## Values of maximum gap near the Fermi level and maximum atomic spin moment for point defects in crystals that contain oxygen

Listed here are the maximum gap near the Fermi level and maximum atomic spin moment of 8 point defects in crystals that contain oxygen. Each value was computed with RPBE in VASP. The geometries come from an earlier relaxation with PBEsol.

```
crystal    crystal structure                                                                 defect  max. gap near the Fermi level (eV)  max. spin moment of an atom (μB)
ScGa2InO6                 R3                                             Pb-doped, cell of 40 atoms                               1.575                               0.2
GeO2                P4_12_12                                              F-doped, cell of 24 atoms                               1.945                               0.3
BaTiO3                  Amm2  Ti vacancy, −1.6% biaxial strain in the (001) plane, cell of 29 atoms                               2.460                               0.4
NaAlSi2O6               C2/c                                           Al vacancy, cell of 39 atoms                               5.301                               0.5
SnSiO4                    P2                                                                4.17% N                               1.597                               0.5
ZrHf2TiO8                 Pm                                             Ta-doped, cell of 24 atoms                               3.173                               0.5
ZrTi3O8                 C222                             Ti vacancy (site 2 of 2), cell of 35 atoms                               2.137                               0.8
TiGeO4                  Cmmm                                           Ge vacancy, cell of 23 atoms                               1.572                               0.8
```

Pb-doped ScGa2InO6 and the Ge vacancy in TiGeO4 nearly match in maximum gap near the Fermi level, at 1.575 eV and 1.572 eV. They differ clearly in maximum atomic spin moment, at 0.2 μB and 0.8 μB. Sorting these crystals by maximum gap near the Fermi level gives no clear order in maximum atomic spin moment. Crystals that contain titanium, 4 of them, have a mean maximum atomic spin moment of 0.6 μB. The remaining ones have a mean of 0.4 μB.